Calculated formation energy, mean nearest-neighbour distance and band gap for a set of crystals that contain chlorine

For 18 crystals that contain chlorine, the formation energy, mean nearest-neighbour distance and band gap listed in the table are results of calculations carried out with the unnamed code at the r2SCAN level. The mean atomic mass given in the table is not a calculated result but follows directly from the chemical formula.

| crystal | structure | formation energy (eV/atom) | mean nearest-neighbour distance (Å) | band gap (eV) | mean atomic mass (u) |
|---|---|---|---|---|---|
| LiH2ClO | Cmcm | -1.476 | 1.43 | 6.17 | 12.08 |
| NaLiH4Cl2O2 | Cmcm | -1.461 | 1.46 | 5.91 | 13.69 |
| Na3ClF2 | C2/c | -2.581 | 2.33 | 5.81 | 23.74 |
| Na2Cl3 | R-3c | -1.426 | 2.76 | 0.00 | 30.47 |
| KNaMnCl6 | P312 | -1.605 | 2.43 | 1.69 | 36.64 |
| ScCu2N2Cl | P-6m2 | -0.407 | 2.10 | 0.00 | 39.25 |
| LiNbCl3 | P6_3/mmc | -1.332 | 2.36 | 0.00 | 41.24 |
| KMnAgCl6 | P312 | -1.281 | 2.43 | 0.58 | 46.07 |
| K2PtCl4 | P4/mmm | -1.585 | 2.58 | 2.17 | 59.30 |
| Ca5Br8Cl2 | P4/n | -2.455 | 2.92 | 4.91 | 60.70 |
| CsKSn4Cl10 | I422 | -1.460 | 2.74 | 3.31 | 62.58 |
| Cs2InAgCl6 | Fm-3m | -1.688 | 2.79 | 1.60 | 70.12 |
| Cs2PtCl5F | I4mm | -1.658 | 2.53 | 2.33 | 73.02 |
| Cs3Sr2PbCl9 | P-3m1 | -2.336 | 3.06 | 4.98 | 73.35 |
| Cd2AgCCl | P4/mmm | 0.178 | 2.43 | 1.03 | 76.03 |
| CsTl3Sn2Cl12 | P-4m2 | -1.385 | 2.69 | 3.00 | 78.27 |
| In2AuCl3 | P-3m1 | -0.569 | 2.98 | 1.40 | 88.83 |
| Ba5Br8Cl2 | P4/n | -2.728 | 3.23 | 4.93 | 93.12 |

On the whole, the mean nearest-neighbour distance and the mean atomic mass rise together: where the mean nearest-neighbour distance is larger, the mean atomic mass is usually higher too. A counterexample is provided by Na2Cl3, whose mean nearest-neighbour distance is larger than that of Cd2AgCCl (2.76 Å against 2.43 Å) while its mean atomic mass is lower (30.47 u against 76.03 u). At one end of the range of mean nearest-neighbour distances stands Ba5Br8Cl2 with 3.23 Å, at the other LiH2ClO with 1.43 Å. Na2Cl3 and Cs2InAgCl6 have nearly the same mean nearest-neighbour distance, 2.76 Å and 2.79 Å, but clearly different mean atomic masses, 30.47 u and 70.12 u.